# Calculated elastic constant C44, minimum optical phonon frequency and elastic constant C33 for crystals of space group P4mm that contain copper

The table lists the elastic constant C44, minimum optical phonon frequency and elastic constant C33 of 7 crystals of space group P4mm that contain copper, calculated with MACE-MPA-0 in MACE.

| crystal | C44 (GPa) | min. optical phonon at Γ (cm⁻¹) | C33 (GPa) |
|---|---|---|---|
| TiCuAgRu | 54 | 93.48 | 94 |
| MnAlCdCu | 68 | 98.25 | 130 |
| Mn3Al5CdCu3 | 83 | 56.74 | 99 |
| Al2CoCu | 87 | 145.13 | 252 |
| Ti2CuPt | 92 | 121.89 | 217 |
| Al3Ni2Cu | 100 | 126.90 | 227 |
| AlNiCuRu | 121 | 135.86 | 210 |

There is a general tendency for the minimum optical phonon frequency to be higher where the elastic constant C33 is higher. The tendency does not hold for Mn3Al5CdCu3 and TiCuAgRu. The elastic constant C33 of Mn3Al5CdCu3, 99 GPa, is higher than that of TiCuAgRu, 94 GPa, but its minimum optical phonon frequency, 56.74 cm⁻¹, is lower than the 93.48 cm⁻¹ of TiCuAgRu. The minimum optical phonon frequency is highest for Al2CoCu (145.13 cm⁻¹) and lowest for Mn3Al5CdCu3 (56.74 cm⁻¹).